The table lists the bulk modulus, mean nearest-neighbour distance, maximum zone-centre phonon frequency without LO shift and elastic constant C33 of 11 crystals of space group P4/mmm. All values were calculated with MACE-MPA-0 in MACE 0.3.16.

```
crystal,bulk modulus (GPa),mean nearest-neighbour distance (Å),"max. phonon at Γ, no LO shift (cm⁻¹)",C33 (GPa)
Mg2AgPt,78,2.787,255.8,101.07
Ba3Hf2SnO9,149,2.268,705.6,279.43
Pt6PbSb,186,2.877,140.7,224.05
La3Al2RuO9,204,2.065,755.9,323.87
CaNbSO2,140,2.272,490.1,205.05
Ta5Nb2Ru7,206,2.727,173.7,343.10
Mn6Zn2SeC,96,2.182,785.8,221.37
SrEuTi2O6,177,2.132,657.2,317.22
Mn6InGeC2,134,2.113,587.0,250.92
La3Al2CoO9,173,2.069,632.9,274.67
ZrHf5N6,277,2.256,465.6,505.90
```

The elastic constant C33 ranges from 101.07 GPa for Mg2AgPt to 505.90 GPa for ZrHf5N6. In most cases, a higher elastic constant C33 goes with a higher bulk modulus. Ba3Hf2SnO9 does not fit the pattern when set beside Pt6PbSb. Its elastic constant C33 is higher (279.43 GPa against 224.05 GPa). Its bulk modulus is lower (149 GPa against 186 GPa). The elastic constant C33 is almost equal for Pt6PbSb (224.05 GPa) and Mn6Zn2SeC (221.37 GPa). The bulk modulus, however, is 186 GPa for Pt6PbSb and 96 GPa for Mn6Zn2SeC.